### Change in volume per atom and maximum gap near the Fermi level for a set of point defects in crystals that contain oxygen

Here we consider 17 point defects in crystals that contain oxygen and report their change in volume per atom and maximum gap near the Fermi level, which were calculated at the r2SCAN level with VASP 6.6.1.

```
crystal    crystal structure                                                             defect  change in volume (%)  max. gap near the Fermi level (eV)
CdO                 wurtzite  Y-doped, −1% biaxial strain in the (0001) plane, cell of 36 atoms                   0.5                                 0.3
Mg2V2O7                  P-1                                                           7.14% As                   9.4                                 0.9
B6O                     R-3m                                                              25% N                   0.5                                 1.3
ZnO                 wurtzite                                         Be-doped, cell of 36 atoms                  -2.8                                 1.4
ZnIn4CdO8              F-43m                                         Cl-doped, cell of 28 atoms                   4.3                                 1.4
ScBO3                   R-3c                                                            16.7% N                   2.5                                 2.0
TaAlPb2O6               Pmm2                                                            8.33% F                   1.4                                 2.2
SrCaTi2O6              I-42m                                         Pb-doped, cell of 40 atoms                   0.3                                 2.5
LiNbO3                   R-3                                         Se-doped, cell of 40 atoms                   6.8                                 2.8
HfTi3O8                   P2                                         Sn-doped, cell of 24 atoms                   1.7                                 3.2
Al2O3                   R-3c                                         Au-doped, cell of 40 atoms                   3.4                                 3.3
ZnN2O6                  Pa-3                                         Ge-doped, cell of 36 atoms                   4.2                                 3.4
MgSnO3                   R-3                                                             25% Al                  -3.8                                 3.7
Ba2ZrHfO6             P4/mmm                                         Na-doped, cell of 30 atoms                  -0.6                                 4.0
ZrO2                P4_2/nmc                                         Sc-doped, cell of 24 atoms                  -0.1                                 4.4
Na2MgC2O6                R-3                                         Ga-doped, cell of 44 atoms                   3.9                                 5.1
ScAlO3                  Pnma                                                           12.5% Hf                   0.5                                 5.1
```

Knowing the change in volume per atom of a crystal in this set says little about its maximum gap near the Fermi level. Of all entries, Mg2V2O7 with 7.14% As shows the largest change in volume per atom and MgSnO3 with 25% Al the smallest.